## Calculated distance to the site's neighbours and change in volume per atom of point defects in crystals that contain silicon

The table lists the distance to the site's neighbours and change in volume per atom of 16 point defects in crystals that contain silicon. All values were calculated with PET-OMat-S in UPET.

```
crystal    crystal structure                                                               defect  mean distance to neighbours (Å)  change in volume (%)
NiRuSi2                 P2_1                                           As-doped, cell of 32 atoms                            2.687                 0.959
Si7Ge                     Cm                                                             14.3% Mg                            2.657                 7.570
ZrTiSi2               Pmn2_1                                            V-doped, cell of 32 atoms                            2.618                -0.696
Si3Ge4                  Imm2                                           In-doped, cell of 28 atoms                            2.608                 2.221
Fe11Si5                Pm-3m                                                               20% Sb                            2.551                 6.018
SrAlSi                 P-6m2                                           Ga-doped, cell of 24 atoms                            2.474                 1.108
Si3Ge2Sn                P3m1                                           Ga-doped, cell of 24 atoms                            2.470                 0.696
SiGe5C2                  R3m                                           Al-doped, cell of 32 atoms                            2.384                -0.007
SiGePbC                  R3m                                                                25% P                            2.224                 7.235
Si4GeSnC4                R3m                                                                25% B                            2.032                 4.654
Si3Ge                    R3m  C-doped, +1.5% biaxial strain in the (0001) plane, cell of 28 atoms                            2.022                -2.431
Si3GeC2               C222_1                                            B-doped, cell of 24 atoms                            2.004                 1.529
TaSiC2                P6_3mc                                            N-doped, cell of 32 atoms                            1.996                -0.821
Mg2SiO4               spinel                                           Al-doped, cell of 56 atoms                            1.970                -1.471
SiC                    I-4m2                     12.5% B, +0.5% biaxial strain in the (001) plane                            1.947                 1.617
Si3Ge3N8                  R3                                           Ga-doped, cell of 28 atoms                            1.945                 2.292
```

The range of change in volume per atom runs from -2.431 % for C-doped Si3Ge up to 7.570 % for Si7Ge with 14.3% Mg. There is no obvious link between the change in volume per atom and the distance to the site's neighbours here.